mBJ calculations in VASP give the minimum direct gap and effective electron mass of the 14 crystals that contain gallium listed here. All structures had first been relaxed, using PBE. The mean atomic mass follows directly from each formula. Not all of these crystals need be makeable, and calculations of this kind cannot tell. Some exist only on paper.

| crystal | structure | mean atomic mass (u) | minimum direct gap (eV) | electron mass (mₑ) |
|---|---|---|---|---|
| Sr2TaGaO6 | I4/m | 52 | 5.240 | 1.678 |
| YGaO3 | C2/m | 41 | 4.971 | 0.508 |
| Al6GaBN8 | P-42m | 22 | 4.668 | 0.441 |
| ScGa2InO6 | R3 | 40 | 4.630 | 0.385 |
| AlGa2InO6 | R3 | 38 | 4.476 | 0.327 |
| Ga3InO6 | R3 | 42 | 3.982 | 0.291 |
| ScGa2BN4 | Pm | 31 | 3.613 | 0.461 |
| GaIn3O6 | R3 | 51 | 3.188 | 0.272 |
| Sc2GaIn2N5 | R3m | 46 | 2.657 | 0.260 |
| Al2GaInN4 | Pm | 37 | 2.575 | 0.276 |
| ScGaCu2O4 | P-3m1 | 38 | 2.239 | 0.573 |
| AlGa3In2N6 | Pm | 46 | 1.524 | 0.193 |
| GaAuGeSe4 | I-4 | 94 | 1.223 | 0.174 |
| GaSb | zinc blende | 96 | 0.511 | 0.031 |

In most cases, the crystals with the larger minimum direct gap also have the larger effective electron mass. Against this tendency, AlGa2InO6 has a larger minimum direct gap than ScGaCu2O4 (4.476 eV against 2.239 eV) and yet a smaller effective electron mass (0.327 mₑ against 0.573 mₑ). The 7 crystals that contain oxygen have a mean minimum direct gap of 4.104 eV, the others one of 2.396 eV. Of all entries, Sr2TaGaO6 has the largest minimum direct gap (5.240 eV) and GaSb the smallest (0.511 eV).